The maximum instantaneous d-shell moment and maximum lasting d-shell moment of 9 crystals that contain ruthenium were calculated with PBEsol+DMFT in w2dynamics, and the results are collected in the following table. The calculations were performed on structures relaxed beforehand with r2SCAN. The calculations assume a paramagnet at 600 K. Unlike the other columns, the mean atomic mass is determined by the formula alone and was not calculated.

```
crystal      structure  max. instantaneous moment of a d shell (μB)  max. lasting moment of a d shell (μB)  mean atomic mass (u)
Al4Co2RhRu      I4/mmm                                          1.3                                   0.14                  53.7
RuP3               P-1                                          1.4                                   0.01                  48.5
Ga2Ru             Fddd                                          1.5                                   0.04                  80.2
GaRu3Ge2         P-6m2                                          1.5                                   0.37                  86.4
PtRu2             Immm                                          1.6                                   0.11                 132.4
Sr3Ru2O7        I4/mmm                                          1.8                                   1.20                  48.1
Pd3Ru       Cu3Au type                                          1.8                                   0.95                 105.1
Sr2TiRuO6        Fm-3m                                          2.0                                   1.52                  42.0
Fe2RuSn          F-43m                                          2.8                                   2.64                  82.9
```

With 2.64 μB, Fe2RuSn has the largest maximum lasting d-shell moment of all entries, whereas the maximum lasting d-shell moment of RuP3, 0.01 μB, is the smallest. A larger maximum instantaneous d-shell moment is, for most entries, accompanied by a larger maximum lasting d-shell moment. One exception concerns Ga2Ru and Al4Co2RhRu. The maximum instantaneous d-shell moment is larger for Ga2Ru (1.5 μB) than for Al4Co2RhRu (1.3 μB), whereas the maximum lasting d-shell moment is smaller for Ga2Ru (0.04 μB) than for Al4Co2RhRu (0.14 μB).